**Computed maximum zone-centre phonon frequency without LO shift, shear modulus, transverse speed of sound and longitudinal speed of sound for crystals of space group Pmmn**

The table below lists the maximum zone-centre phonon frequency without LO shift, shear modulus, transverse speed of sound and longitudinal speed of sound of 11 crystals of space group Pmmn. I calculated all values with MACE-MPA-0 in MACE.

```
crystal   max. phonon at Γ, no LO shift (cm⁻¹)  shear modulus (GPa)  transverse speed of sound (km/s)  longitudinal speed of sound (km/s)
Cs3CuGe4                                 238.2                    8                               1.4                               2.588
InAu2Sb                                  157.3                   15                               1.2                               2.928
NiPtGe                                   251.5                   50                               2.0                               4.371
VCu3                                     229.7                   52                               2.5                               4.986
Ru3Sb                                    173.4                   69                               2.4                               5.249
Ni3Si2Ge                                 335.5                   62                               3.0                               5.943
HfVN2                                    548.8                  114                               3.3                               6.072
Zr2HfN3                                  477.7                  128                               3.7                               6.818
HfNbN2                                   611.8                  166                               3.9                               6.934
HfNb3C4                                  637.7                  142                               4.0                               7.462
ZrNbC2                                   638.9                  179                               5.0                               8.707
```

Crystals with a higher maximum zone-centre phonon frequency without LO shift mostly have a higher transverse speed of sound as well. One counterexample is Cs3CuGe4 compared with Ru3Sb. Its maximum zone-centre phonon frequency without LO shift is higher (238.2 cm⁻¹ versus 173.4 cm⁻¹), while its transverse speed of sound is lower (1.4 km/s versus 2.4 km/s). The maximum zone-centre phonon frequency without LO shift ranges from 157.3 cm⁻¹ for InAu2Sb up to 638.9 cm⁻¹ for ZrNbC2. I average the maximum zone-centre phonon frequency without LO shift separately: 629.5 cm⁻¹ for the 3 crystals that contain niobium, and 301.5 cm⁻¹ for the rest.